Computed density of states near the Fermi level and net spin moment per atom for crystals of four elements

Using r2SCAN as implemented in VASP, we obtain the density of states near the Fermi level and net spin moment per atom of 15 crystals of four elements, shown in the table. The calculations start from structures relaxed with PBEsol.

```
crystal             DOS within 0.2 eV of the Fermi level (states/eV per atom)  net moment per atom (μB)
FeCoNiCu (Pmm2)                                                         0.657                     1.319
SmInRh2Bi (I4mm)                                                        1.119                     1.186
CoNiPdPt (Pmmm)                                                         0.941                     0.960
ErCoAgB2 (I-4m2)                                                        1.437                     0.805
SrMnAgAs2 (I-4m2)                                                       0.236                     0.801
ScInCo6N2 (P4/mmm)                                                      0.311                     0.680
TaCo2Ru2W (Imm2)                                                        0.956                     0.621
ScCrInC (P-6m2)                                                         0.452                     0.544
AlCoNiPt (Pmmm)                                                         0.473                     0.533
Co3Pd3PtW (P-4m2)                                                       0.670                     0.480
LaCoAuGe2 (I-4m2)                                                       0.298                     0.340
BaVSO2 (Pmm2)                                                           0.240                     0.200
Sr2HfRuO6 (I4/m)                                                        0.265                     0.200
Sr2ZrOsO6 (P4/mmm)                                                      0.161                     0.197
MnCo2NiB4 (Pm)                                                          0.297                     0.140
```

Crystals with a larger net spin moment per atom tend to have a higher density of states near the Fermi level as well, although the trend is not strict. The tendency does not hold for SrMnAgAs2 and Co3Pd3PtW. With a net spin moment per atom of 0.801 μB, SrMnAgAs2 exceeds Co3Pd3PtW (0.480 μB) in this respect, but its density of states near the Fermi level of 0.236 states/eV per atom is lower than that of Co3Pd3PtW, which is 0.670 states/eV per atom. Another exception involves FeCoNiCu and ErCoAgB2. The net spin moment per atom of FeCoNiCu is larger, at 1.319 μB compared with 0.805 μB, but its density of states near the Fermi level of 0.657 states/eV per atom is lower than the 1.437 states/eV per atom of ErCoAgB2. ErCoAgB2 and SrMnAgAs2 have nearly the same net spin moment per atom (0.805 μB and 0.801 μB), but their density of states near the Fermi level differs clearly (1.437 states/eV per atom against 0.236 states/eV per atom). The results do not reveal which of these crystals can be produced. Several of them remain purely theoretical.